## Calculated surface energy and mean nearest-neighbour distance of films that contain calcium

Here are the surface energy and mean nearest-neighbour distance I calculated for 6 films that contain calcium, using SevenNet-l3i5 as implemented in SevenNet.

| crystal | crystal structure | film | surface energy (J/m²) | mean nearest-neighbour distance (Å) |
|---|---|---|---|---|
| Ca3CdO4(110) | P4/mmm | 11.9 Å | 0.6 | 2.366 |
| Sr3Ca(111) | Cu3Au type | 10.2 Å | 0.1 | 4.115 |
| CaCo2P2(100) | I4/mmm | 3.8 Å | 1.3 | 2.305 |
| Na5SrCaP3(100) | I-4m2 | 9.9 Å | 0.3 | 2.941 |
| CaZn2Sb2(10-11) | P-3m1 | 10.4 Å | 0.3 | 2.746 |
| CaMn5S6(100) | C2/m | 5.5 Å | 0.6 | 2.393 |

Of all the crystals in the table, CaCo2P2(100) has the highest surface energy, at 1.3 J/m², while Sr3Ca(111) has the lowest, at 0.1 J/m². The surface energy and the mean nearest-neighbour distance broadly run against each other here, so that a higher surface energy usually comes with a smaller mean nearest-neighbour distance.